The table below lists Fermi velocities for 11 crystals of three elements, calculated with revTPSS in VASP. All calculations use structures relaxed previously with PBEsol. Mean atomic mass comes from the formula alone, not from the calculations.

```
crystal,mean atomic mass (u),mean Fermi velocity (×10⁵ m/s)
AgAu2Sn (F-43m),155.1,9.673
Al2PtIr (P4/mmm),110.3,9.006
TiNbMo2 (C2/m),83.2,4.588
HfWN2 (P-6m2),97.6,2.684
Si2GeC (P3m1),35.2,5.797
LuIn2Si (P4/mmm),108.2,7.499
Ni2NF (P-4m2),37.6,1.759
TaNbMo2 (C2/m),116.4,6.646
WMoB (P3m1),96.9,5.831
TaNbN2 (P-6m2),75.5,4.600
MnNi2Sn (Heusler),72.8,4.839
```

Mean atomic mass tends to follow Fermi velocity: the entries with a higher Fermi velocity mostly show a higher mean atomic mass. Compare Si2GeC with HfWN2: Fermi velocity 5.797 ×10⁵ m/s against 2.684 ×10⁵ m/s, so Si2GeC has the higher Fermi velocity. Its mean atomic mass, 35.2 u, is still lower than the 97.6 u of HfWN2. The Fermi velocity of Si2GeC (5.797 ×10⁵ m/s) is close to that of WMoB (5.831 ×10⁵ m/s). Their mean atomic mass values, 35.2 u and 96.9 u, are not.